Below are the maximum shift of a host atom and defect formation energy of 14 point defects in crystals that contain indium. They come from SevenNet-l3i5 calculations in SevenNet.

\begin{tabular}{lrrrr}
\hline
crystal & crystal structure & defect & max. shift of a host atom (Å) & defect formation energy (eV) \\
\hline
In2Ag3BiO6 & C2/m & O vacancy (site 2 of 2), cell of 35 atoms & 0.627 & 2.9 \\
Al5InN6 & Cm & N vacancy (site 5 of 6), cell of 35 atoms & 0.530 & 4.0 \\
Sc2AlInO6 & R3 & O vacancy (site 1 of 2), cell of 39 atoms & 0.323 & 5.7 \\
Sc4Al3InN8 & C2/m & H interstitial, cell of 49 atoms & 0.288 & 0.7 \\
AlGaInP3 & Cm & Ga vacancy, cell of 35 atoms & 0.253 & 3.4 \\
AlIn2N3 & P3m1 & N vacancy (site 2 of 6), cell of 35 atoms & 0.213 & 1.2 \\
AlGa4InN6 & P3m1 & In-on-Ga antisite (site 2 of 4), cell of 36 atoms & 0.205 & 1.3 \\
Sc4AlIn2N7 & R3m & In vacancy (site 2 of 2), cell of 41 atoms & 0.189 & 2.3 \\
Al2In3P5 & R3m & Al vacancy (site 1 of 2), cell of 29 atoms & 0.185 & 4.1 \\
In2SbAs & P3m1 & In interstitial, cell of 37 atoms & 0.161 & 1.2 \\
MgAlInO4 & R3m & O vacancy (next to 1 Al and 3 Mg), cell of 27 atoms & 0.146 & 6.7 \\
InBi2SbTe3Se3 & – & Sb-on-Bi antisite (next to 4 Se and 2 Te), sheet, cell of 20 atoms & 0.104 & 0.3 \\
La4InGe4Sn & P4/m & Ge vacancy, cell of 29 atoms & 0.064 & 1.2 \\
Sc6In2O & Fm-3m & O vacancy, cell of 35 atoms & 0.012 & 6.7 \\
\hline
\end{tabular}

We find no clear link between maximum shift of a host atom and defect formation energy in these crystals. For maximum shift of a host atom, the O vacancy in In2Ag3BiO6 stands at the top with 0.627 Å. The O vacancy in Sc6In2O stands at the bottom with 0.012 Å. The energies are for neutral defects. Atoms are taken from or given to the pure elements.